## Overview of band gaps in crystals of three elements

Values of band gaps were calculated for 10 crystals of three elements using PBEsol+SOC in the unnamed plane-wave code and are tabulated here. All structures had previously been relaxed with PBEsol. The mean atomic mass is not a calculated result but follows directly from the formula.

| crystal | structure | band gap (eV) | mean atomic mass (u) |
|---|---|---|---|
| Si2GeO6 | C222 | 4.58 | 24.98 |
| HfSi2O6 | C222 | 4.96 | 36.74 |
| V2SeS | P-6m2 | 0.00 | 53.23 |
| Ta2SeS | P-6m2 | 0.00 | 118.23 |
| TiSi2O6 | C222 | 4.23 | 22.23 |
| Nb2SeS | P-6m2 | 0.00 | 74.21 |
| Cd3SeS2 | P-3m1 | 0.00 | 80.05 |
| ZrSi2O6 | C222 | 5.04 | 27.04 |
| Ti2SeS | P-6m2 | 0.00 | 51.69 |
| Si2SnO6 | C222 | 3.29 | 30.10 |

Crystals that contain sulfur, 5 in total, average 0.00 eV in band gap, compared with 4.42 eV for the remaining ones. There is an inverse tendency: where the band gap is larger, the mean atomic mass is usually lower. HfSi2O6 is an exception to this: its band gap is larger than that of TiSi2O6 (4.96 eV against 4.23 eV), yet its mean atomic mass is higher (36.74 u against 22.23 u).